In the following table I have gathered the mean nearest-neighbour distance and density of states near the Fermi level of 10 films that contain niobium, which were obtained from r2SCAN calculations carried out in the unnamed plane-wave code.

```
crystal	crystal structure	film	mean nearest-neighbour distance (Å)	DOS within 0.2 eV of the Fermi level (states/eV per atom)
Nb2Mo3(001)	C2/m	13.7 Å	2.665	0.737
TiNb2N3(010)	Cmcm	7.6 Å	2.122	0.443
NbC(001)	rock salt	9.0 Å	2.138	0.367
TaNb5N6(10-10)	P-62m	8.9 Å	2.155	0.536
TaNbAl6(010)	C2/m	3.8 Å	2.642	0.717
ZrNbN2(11-20)	P-6m2	6.1 Å	2.094	0.486
TiTaNbC3(11-20)	P3m1	7.7 Å	2.117	0.359
Nb2SbC(11-20)	P6_3/mmc	8.3 Å	2.322	0.579
Nb2W(001)	I4/mmm	14.6 Å	2.759	0.975
NbNi4P2(001)	P4_2/mnm	5.3 Å	2.260	0.825
```

The two ends of the range of density of states near the Fermi level are Nb2W(001), with the highest density of states near the Fermi level of 0.975 states/eV per atom, and TiTaNbC3(11-20), with the lowest density of states near the Fermi level of 0.359 states/eV per atom. Crystals with a higher density of states near the Fermi level tend to have a larger mean nearest-neighbour distance as well, although this is a general tendency and not a strict rule.

When ZrNbN2(11-20) and NbC(001) are compared, the tendency is reversed: ZrNbN2(11-20) has the higher density of states near the Fermi level, 0.486 states/eV per atom against 0.367 states/eV per atom, yet its mean nearest-neighbour distance is smaller, 2.094 Å against 2.138 Å. Another case that goes against the trend involves NbNi4P2(001) and TaNbAl6(010), where the density of states near the Fermi level of NbNi4P2(001) (0.825 states/eV per atom) is higher than that of TaNbAl6(010) (0.717 states/eV per atom), while the mean nearest-neighbour distance of NbNi4P2(001), at 2.260 Å, is smaller than that of TaNbAl6(010), at 2.642 Å. Among the 3 crystals that contain carbon, the density of states near the Fermi level averages 0.435 states/eV per atom, whereas the other crystals average 0.674 states/eV per atom.